# Nitrogen vacancies and their calculated maximum shift of a host atom, outward shift of the neighbours and defect formation energy

For 8 nitrogen vacancies, the maximum shift of a host atom, outward shift of the neighbours and defect formation energy given below were obtained from PBE calculations performed in Quantum ESPRESSO.

```
crystal  crystal structure                                               defect  max. shift of a host atom (Å)  mean outward shift of neighbours (Å)  defect formation energy (eV)
YSc2N3                C2/m   N vacancy (next to 5 Sc and 1 Y), cell of 23 atoms                          0.103                                 0.078                          3.22
Sc3AlN4              Pm-3m           N vacancy (next to 6 Sc), cell of 31 atoms                          0.060                                 0.060                          3.79
Al3InN4              Pm-3m           N vacancy (next to 6 Al), cell of 31 atoms                          0.049                                 0.049                          5.36
Si5GeN8               R-3m           N vacancy (next to 4 Si), cell of 27 atoms                          0.054                                 0.035                          4.91
HfTiN                 Cmmm  N vacancy (next to 4 Hf and 2 Ti), cell of 23 atoms                          0.052                                 0.025                          4.08
Ti2N              I4_1/amd                          N vacancy, cell of 29 atoms                          0.075                                 0.022                          0.49
TaNb4N5              P-6m2            N vacancy (site 2 of 3), cell of 39 atoms                          0.022                                 0.015                          4.40
In3AsN2             P6_3mc            N vacancy (site 2 of 2), cell of 35 atoms                          0.202                                -0.050                          0.96
```

The smallest maximum shift of a host atom in the table is that of the N vacancy in TaNb4N5 (0.022 Å), and the largest maximum shift of a host atom is that of the N vacancy in In3AsN2 (0.202 Å). Crystals with a higher defect formation energy tend to have a smaller maximum shift of a host atom. The N vacancy in YSc2N3 and the N vacancy in Ti2N run counter to this trend. The defect formation energy is 3.22 eV for the N vacancy in YSc2N3 and 0.49 eV for the N vacancy in Ti2N, whereas the maximum shift of a host atom is 0.103 Å and 0.075 Å, so that the maximum shift of a host atom of the N vacancy in YSc2N3 is larger despite its higher defect formation energy. Defect energies are for neutral defects, with atoms exchanged against the pure elements.